Mean nearest-neighbour distance, density and formation energy across crystals that contain silicon

This table gives calculated mean nearest-neighbour distance, density and formation energy for 14 crystals that contain silicon. The calculations used MACE-MPA-0 and were run in MACE. Unlike the other columns, the mean atomic mass needs no calculation. The formula gives it.

```json
[
  {"crystal": "Ca2SiO4 (P2_1/c)", "mean nearest-neighbour distance (Å)": 1.845, "density (g/cm³)": 2.92, "mean atomic mass (u)": 24.6, "formation energy (eV/atom)": -3.222},
  {"crystal": "Y2SiO5 (Cmcm)", "mean nearest-neighbour distance (Å)": 1.920, "density (g/cm³)": 4.33, "mean atomic mass (u)": 35.7, "formation energy (eV/atom)": -3.212},
  {"crystal": "La2ZnSiO6 (R-3)", "mean nearest-neighbour distance (Å)": 1.969, "density (g/cm³)": 6.69, "mean atomic mass (u)": 46.7, "formation energy (eV/atom)": -2.997},
  {"crystal": "Sc2GaInSiO8 (Cm)", "mean nearest-neighbour distance (Å)": 1.930, "density (g/cm³)": 4.68, "mean atomic mass (u)": 33.1, "formation energy (eV/atom)": -2.626},
  {"crystal": "CaIn2Si2O8 (P-3c1)", "mean nearest-neighbour distance (Å)": 1.757, "density (g/cm³)": 3.78, "mean atomic mass (u)": 34.9, "formation energy (eV/atom)": -2.524},
  {"crystal": "HfSiGeSnO8 (P-1)", "mean nearest-neighbour distance (Å)": 1.875, "density (g/cm³)": 6.83, "mean atomic mass (u)": 43.8, "formation energy (eV/atom)": -2.422},
  {"crystal": "SrSi2PbO6 (P4/mmm)", "mean nearest-neighbour distance (Å)": 2.015, "density (g/cm³)": 7.17, "mean atomic mass (u)": 44.7, "formation energy (eV/atom)": -2.380},
  {"crystal": "NaLiCdSiO4 (Pmm2)", "mean nearest-neighbour distance (Å)": 1.961, "density (g/cm³)": 4.33, "mean atomic mass (u)": 29.3, "formation energy (eV/atom)": -1.853},
  {"crystal": "Cd2SiO4 (Pbam)", "mean nearest-neighbour distance (Å)": 1.965, "density (g/cm³)": 6.68, "mean atomic mass (u)": 45.3, "formation energy (eV/atom)": -1.781},
  {"crystal": "MnCo2Si (Heusler)", "mean nearest-neighbour distance (Å)": 2.427, "density (g/cm³)": 7.57, "mean atomic mass (u)": 50.2, "formation energy (eV/atom)": -0.450},
  {"crystal": "Nb4NiSi (P4/mcc)", "mean nearest-neighbour distance (Å)": 2.599, "density (g/cm³)": 7.78, "mean atomic mass (u)": 76.4, "formation energy (eV/atom)": -0.385},
  {"crystal": "W2MoSi6 (C222)", "mean nearest-neighbour distance (Å)": 2.546, "density (g/cm³)": 8.70, "mean atomic mass (u)": 70.2, "formation energy (eV/atom)": -0.354},
  {"crystal": "ScVSi2Ge2 (Amm2)", "mean nearest-neighbour distance (Å)": 2.561, "density (g/cm³)": 5.25, "mean atomic mass (u)": 49.6, "formation energy (eV/atom)": -0.276},
  {"crystal": "SiSn2C3 (Cmc2_1)", "mean nearest-neighbour distance (Å)": 2.003, "density (g/cm³)": 5.86, "mean atomic mass (u)": 50.3, "formation energy (eV/atom)": 0.421}
]
```

Crystals with a higher density tend to have a higher mean atomic mass as well. The tendency does not hold for HfSiGeSnO8 and ScVSi2Ge2. With 6.83 g/cm³, HfSiGeSnO8 has a higher density than ScVSi2Ge2 (5.25 g/cm³), while its mean atomic mass, 43.8 u, is lower than that of ScVSi2Ge2 (49.6 u). Why is ScVSi2Ge2 less dense than HfSiGeSnO8 when its atoms are heavier? Each atom in ScVSi2Ge2 occupies 15.661 Å³, against 10.652 Å³ in HfSiGeSnO8, and that outweighs the extra mass. The density is highest for W2MoSi6 (8.70 g/cm³) and lowest for Ca2SiO4 (2.92 g/cm³).